For 13 point defects in crystals that contain titanium, the change in volume per atom and distance to the site's neighbours were calculated with PET-OMAD-S in UPET 0.3.1, and the table gathers the results.

```
crystal,crystal structure,defect,change in volume (%),mean distance to neighbours (Å)
TiAl3,Cu3Au type,"Ga-doped, cell of 64 atoms",-0.1,2.791
HfTiNbC3,P3m1,11.1% Zr,0.1,2.282
TiTaNbC3,P-3m1,16.7% Sc,0.3,2.237
TiTaSi4,Amm2,"Ga-doped, cell of 30 atoms",0.4,2.618
HfTi3N4,P4/mmm,6.25% C,0.4,2.091
TiMo7,Cmmm,3.57% Nb,0.4,2.733
TiTa2NbC4,P2/m,6.25% B,0.5,2.234
TiN,I4/mmm,"25% C, −0.75% biaxial strain in the (001) plane",0.9,2.084
Ti2CuS4,spinel,"Al-doped, cell of 28 atoms",1.1,2.245
TiSi2,Fddd,25% Nb,1.2,2.688
Ti3NbC4,Pmmm,12.5% B,1.5,2.212
Ti3Au,Pm-3n,8.33% Hf,2.1,2.970
TiSe,Pnma,25% Sn,12.2,2.976
```

There is no obvious trend linking change in volume per atom to distance to the site's neighbours among these crystals. At the top stands TiSe with 25% Sn, whose change in volume per atom of 12.2 % is the largest in the table. At the other end lies Ga-doped TiAl3, at -0.1 %.